**The band gap and mean nearest-neighbour distance of sheets that contain zirconium**

For this report I calculated the band gap and mean nearest-neighbour distance of 16 sheets that contain zirconium with PBE, using CP2K 2026.2, and the results are collected in the table.

| crystal | band gap (eV) | mean nearest-neighbour distance (Å) |
|---|---|---|
| ZrPbPBr | 0.0 | 2.6995 |
| Zr2HfSe6 | 0.6 | 2.6924 |
| Zr2TiSe6 | 0.2 | 2.6259 |
| ZrF2 | 1.6 | 2.2704 |
| ZrWS4 | 0.0 | 2.4594 |
| ZrHfSeS3 | 0.9 | 2.5762 |
| ZrHf2Se6 | 0.6 | 2.6803 |
| ZrHf2TeSe3S2 | 0.2 | 2.6270 |
| ZrSnN2Cl2 | 1.2 | 2.3415 |
| ZrSe3 | 0.5 | 2.5675 |
| Zr2Hf2TeSe3S4 | 0.4 | 2.6091 |
| ZrSnTe2Se2 | 0.0 | 2.7788 |
| ZrSnTe4 | 0.0 | 2.9358 |
| ZrTe5 | 0.0 | 2.9252 |
| ZrMo2Se6 | 0.0 | 2.5882 |
| ZrHfSn2N4Cl4 | 1.3 | 2.3358 |

As far as I can see, the band gap tends to be smaller where the mean nearest-neighbour distance is larger, with some exceptions. An example that breaks the pattern is Zr2HfSe6 compared with ZrWS4. Its mean nearest-neighbour distance (2.6924 Å) is larger than that of ZrWS4 (2.4594 Å), and still its band gap (0.6 eV) is larger than the 0.0 eV of ZrWS4.